### Table of band gap and effective electron mass for crystals of four elements

The following table holds calculated band gap and effective electron mass for 13 crystals of four elements. The calculations used PBEsol and were run in SIESTA 5.4.2. Relaxation of the crystal structures had been done with LDA before the present calculations. The column of mean atomic mass follows from the chemical formula and was not calculated.

| crystal | mean atomic mass (u) | band gap (eV) | electron mass (mₑ) |
|---|---|---|---|
| Sc2GaPO7 (Cm) | 27.51 | 4.587 | 2.62 |
| Hf2SiGeO8 (I-4) | 48.81 | 4.491 | 1.17 |
| CaMgPt3O8 (R3m) | 59.82 | 1.402 | 1.10 |
| LaYSc2O6 (P-3m1) | 41.37 | 3.251 | 0.93 |
| La2YScO6 (P4/mmm) | 50.77 | 1.752 | 0.71 |
| ScGa2PO7 (Cm) | 29.76 | 4.039 | 0.47 |
| LaLu2YO6 (P-3m1) | 67.38 | 3.166 | 0.44 |
| Y2ScInN4 (R-3m) | 49.20 | 0.698 | 0.38 |
| Na2Li2TeSe (P4mm) | 44.41 | 2.126 | 0.26 |
| Y6ScInN8 (C2/m) | 50.33 | 0.382 | 0.25 |
| AlGa4InN6 (Cm) | 42.06 | 1.766 | 0.18 |
| Na2Cu2TeSe (P4mm) | 63.27 | 0.379 | 0.08 |
| MgCd2HgTe4 (Pm) | 120.01 | 0.789 | 0.07 |

The largest effective electron mass in the table belongs to Sc2GaPO7, the smallest effective electron mass to MgCd2HgTe4. The effective electron mass and the band gap mostly rise together: crystals with a larger effective electron mass usually show a larger band gap. Compare CaMgPt3O8 and LaLu2YO6: the first has the larger effective electron mass, 1.10 mₑ against 0.44 mₑ, but its band gap is smaller, 1.402 eV against 3.166 eV. Taking the 7 crystals that contain oxygen as a group, their mean effective electron mass is 1.06 mₑ, against 0.20 mₑ for all others.

These calculations leave open whether all the crystals can be made, and a number of them exist only on paper.